### Minimum direct gap and ionisation energy for a set of single layers

Listed below are the minimum direct gap and ionisation energy of 8 single layers. All values were obtained from HSEsol calculations in VASP. The calculations used crystal structures that had been relaxed with PBEsol.

\begin{tabular}{lrr}
\hline
crystal & minimum direct gap (eV) & ionisation energy (eV) \\
\hline
CaCdCl4 & 5.6 & 8.98 \\
CaZnCl4 & 5.8 & 8.94 \\
CaHgCl4 & 4.0 & 8.58 \\
Hf2SnS6 & 2.4 & 7.16 \\
W3MoO8 & 2.7 & 7.13 \\
GeSnSe2S2 & 1.3 & 6.57 \\
ZnBi2S4 & 2.0 & 6.50 \\
TiTe2 & 1.0 & 5.70 \\
\hline
\end{tabular}

- With some exceptions, the crystals with a higher ionisation energy are also those with a larger minimum direct gap.
- CaCdCl4 and CaZnCl4 do not follow this trend. CaCdCl4 has the higher ionisation energy (8.98 eV against 8.94 eV), but its minimum direct gap is smaller (5.6 eV against 5.8 eV).
- The largest minimum direct gap in the table is found for CaZnCl4, with 5.8 eV. The smallest minimum direct gap is that of TiTe2, with 1.0 eV.